# Computed net spin moment per atom and formation energy for crystals of space group Immm

We used VASP 6.6.1 with PBE to calculate the net spin moment per atom and formation energy of 21 crystals of space group Immm. The table shows the values. Mean atomic masses are taken from the formulas, not from the calculations.

| crystal | mean atomic mass (u) | net moment per atom (μB) | formation energy (eV/atom) |
|---|---|---|---|
| Ba3Mn4InHg6 | 139.29 | 1.105 | −0.013 |
| Lu3Fe4Sn4 | 111.19 | 0.798 | −0.238 |
| Lu2Mn2SiGe3 | 88.22 | 0.539 | −0.382 |
| La9Mn8Fe2As10 | 87.95 | 0.963 | −0.658 |
| Y3Fe4Sn4 | 87.72 | 0.846 | −0.298 |
| Y6MnCoSn | 85.11 | 0.125 | −0.251 |
| Ta2CrC3 | 74.99 | 0.372 | −0.369 |
| Y3Ga8Fe3 | 70.86 | 0.000 | −0.461 |
| HfCr6Ga6 | 69.91 | 0.000 | −0.102 |
| Ga6Ni6Sb | 68.64 | 0.000 | −0.244 |
| Ni4Pd | 68.24 | 0.588 | 0.030 |
| ZrTa2Ni3Si6 | 66.48 | 0.000 | −0.588 |
| Cr2IrC2 | 64.05 | 0.000 | 0.201 |
| YFe10Ge2 | 60.97 | 1.623 | −0.153 |
| Fe2Ni3 | 57.55 | 1.427 | −0.058 |
| Cr2PdC2 | 46.89 | 0.000 | 0.287 |
| Y3NiC4 | 46.68 | 0.000 | −0.245 |
| YMn6Al6 | 44.65 | 0.000 | −0.252 |
| TaNbV2O8 | 41.98 | 0.328 | −2.547 |
| Ca2Ni3O5 | 33.62 | 0.329 | −1.554 |
| TiV3O8 | 27.39 | 0.250 | −2.519 |

Cr2PdC2 has the highest formation energy, at 0.287 eV/atom, and TaNbV2O8 the lowest, at −2.547 eV/atom. The formation energy shows no clear trend with the mean atomic mass. Crystals that contain oxygen (3 of them) have a mean formation energy of −2.207 eV/atom, compared with −0.211 eV/atom for the others.